**Results for aluminium vacancies: outward shift of the neighbours, defect formation energy and maximum shift of a host atom**

The table gives outward shift of the neighbours, defect formation energy and maximum shift of a host atom for 10 aluminium vacancies, calculated with MACE-MPA-0+D3(BJ) in MACE.

```
crystal,crystal structure,defect,mean outward shift of neighbours (Å),defect formation energy (eV),max. shift of a host atom (Å)
Al5AsP4,R3m,"Al vacancy (site 3 of 5), cell of 29 atoms",-0.3,3.97,0.7
Al2GaInO6,R3,"Al vacancy (site 1 of 2), cell of 39 atoms",0.2,11.54,0.3
BaLaAlO4,I4mm,"Al vacancy, cell of 34 atoms",0.2,9.92,0.5
LaAlO3,I4/mcm,"Al vacancy, cell of 39 atoms",0.1,11.53,0.1
Al3In2Sb3As2,Cm,"Al vacancy (site 1 of 3), cell of 29 atoms",-0.3,1.74,0.4
AlGaIn2P4,I-4,"Al vacancy, cell of 31 atoms",-0.2,3.47,0.2
GaAlAs2,P-4m2,"Al vacancy, cell of 31 atoms",-0.3,2.99,0.3
Al5SbAs3P,Cm,"Al vacancy (next to 1 As, 2 P and 1 Sb), cell of 29 atoms",-0.3,2.73,0.8
AlInO3,P6_3/mmc,"Al vacancy, cell of 29 atoms",0.2,11.66,0.3
Al3Sb2As,Imm2,"Al vacancy (next to 2 As and 2 Sb), cell of 29 atoms",-0.2,1.95,0.4
```

The tendency is for the defect formation energy to be higher in crystals whose outward shift of the neighbours is larger. The Al vacancy in Al3Sb2As goes against this. Its outward shift of the neighbours is larger than that of the Al vacancy in Al5AsP4 (−0.2 Å against −0.3 Å), yet its defect formation energy is lower (1.95 eV against 3.97 eV). The 4 crystals that contain oxygen have a mean defect formation energy of 11.16 eV. The others average 2.81 eV. Each defect is neutral, and its energy assumes that atoms come from or go to the pure elements.